For 11 crystals of space group I4mm, the lattice parameter a, elastic constant C33 and maximum zone-centre phonon frequency without LO shift were computed at the EAM level with LAMMPS. The table gives the results.

\begin{tabular}{lrrr}
\hline
crystal & a (Å) & C33 (GPa) & max. phonon at Γ, no LO shift (cm⁻¹) \\
\hline
Ta2W2Mo & 3.21 & 371.9 & 202.07 \\
Fe2Co2Pd3 & 2.72 & 193.6 & 283.79 \\
CoPdPt & 2.69 & 276.3 & 243.27 \\
FeCoPd & 2.68 & 159.3 & 258.98 \\
CoNi2Pd2 & 2.65 & 187.8 & 266.24 \\
CoNiPd & 2.63 & 191.0 & 255.26 \\
FeNi3Pt & 2.62 & 158.3 & 299.79 \\
CoNiPt & 2.62 & 197.9 & 272.63 \\
Fe2CoNi2 & 2.53 & 159.2 & 289.57 \\
CoNiCu & 2.51 & 207.5 & 269.55 \\
Fe2Co2Ni3 & 2.51 & 191.2 & 303.55 \\
\hline
\end{tabular}

In most pairs of crystals, the one with the higher maximum zone-centre phonon frequency without LO shift has the smaller lattice parameter a. Fe2Co2Pd3 and CoNiPd go against this tendency. Fe2Co2Pd3 has the higher maximum zone-centre phonon frequency without LO shift (283.79 cm⁻¹ against 255.26 cm⁻¹), yet its lattice parameter a, 2.72 Å, is larger than that of CoNiPd, 2.63 Å. Another exception appears for FeNi3Pt and CoNiCu. The maximum zone-centre phonon frequency without LO shift of FeNi3Pt is higher (299.79 cm⁻¹ against 269.55 cm⁻¹), while its lattice parameter a of 2.62 Å is larger than the 2.51 Å of CoNiCu. Averaged over the 5 crystals that contain iron, the maximum zone-centre phonon frequency without LO shift is 287.14 cm⁻¹. The remaining crystals average 251.50 cm⁻¹.